### Table of transverse speed of sound and Young's modulus for crystals that contain arsenic

For 8 crystals that contain arsenic, the transverse speed of sound and Young's modulus below were calculated with PBEsol in the unnamed plane-wave code. The column for mean atomic mass is derived from the formula alone.

```
crystal              transverse speed of sound (km/s)  Young's modulus (GPa)  mean atomic mass (u)
In7Sb6As (R3m)                                    1.9                   54.3                 114.9
LaFe2As2 (I4/mmm)                                 2.8                  160.4                  80.1
AlGa3In2As6 (C222)                                2.6                   90.1                  76.3
Zn3Al3Sb2AsSe3 (Cm)                               2.5                   76.6                  69.4
Ga3InAs2P2 (Pm)                                   2.9                  103.5                  67.0
Al3Ga3SbAs5 (P3m1)                                2.9                   94.5                  65.5
Al4As3P (Pm)                                      3.4                  101.3                  45.5
Mg2Ge2AsP3 (C2)                                   2.9                   75.2                  45.2
```

Mean atomic mass and transverse speed of sound mostly move in opposite directions here. Compare LaFe2As2 and Zn3Al3Sb2AsSe3: the mean atomic mass is 80.1 u against 69.4 u, the transverse speed of sound 2.8 km/s against 2.5 km/s, so LaFe2As2 combines a higher mean atomic mass with a transverse speed of sound that is higher. The transverse speed of sound averages 3.1 km/s over the 3 crystals that contain phosphorus and 2.5 km/s over all others.